Crystals of space group Fm-3m that contain fluorine compared by minimum optical phonon frequency, static permittivity, electronic permittivity and band gap

For 11 crystals of space group Fm-3m that contain fluorine, we calculated minimum optical phonon frequency, static permittivity, electronic permittivity and band gap with PBEsol, using the unnamed plane-wave code. The results are given in the following table.

| crystal | min. optical phonon at Γ (cm⁻¹) | static relative permittivity | electronic relative permittivity | band gap (eV) |
|---|---|---|---|---|
| Cs2ZrF6 | −31 | 10 | 2.162 | 7.247 |
| Cs3AlF6 | −46 | 12 | 2.333 | 6.490 |
| Cs2LiLaF6 | 68 | 12 | 2.498 | 6.784 |
| Cs2GeF6 | 59 | 6 | 2.110 | 6.331 |
| Cs2SiF6 | 61 | 6 | 2.055 | 7.201 |
| GeF3 | −44 | 18 | 2.591 | 3.511 |
| Tl2SiF6 | 42 | 15 | 2.665 | 4.785 |
| CaZrF6 | 30 | 6 | 1.987 | 7.010 |
| K2NaAlF6 | 40 | 7 | 2.024 | 7.032 |
| CaHfF6 | 30 | 6 | 1.961 | 7.537 |
| CaTiF6 | 21 | 6 | 2.154 | 4.888 |

The largest band gap in the table belongs to CaHfF6, at 7.537 eV, and the smallest to GeF3, at 3.511 eV. The band gap and the electronic permittivity tend to move in opposite directions: a larger band gap usually comes with a lower electronic permittivity. Against this trend, Cs2ZrF6 has a larger band gap than CaZrF6 (7.247 eV versus 7.010 eV), and still the electronic permittivity of Cs2ZrF6 is higher: 2.162 against 1.987. The series CaTiF6 4.888 eV, CaZrF6 7.010 eV, CaHfF6 7.537 eV replaces one element by the next one down the same group, and the band gap increases with every step.

The phonon frequencies below include a sign convention that is worth keeping in mind. An imaginary frequency is written as a negative number, and it shows that the structure is not stable in this form.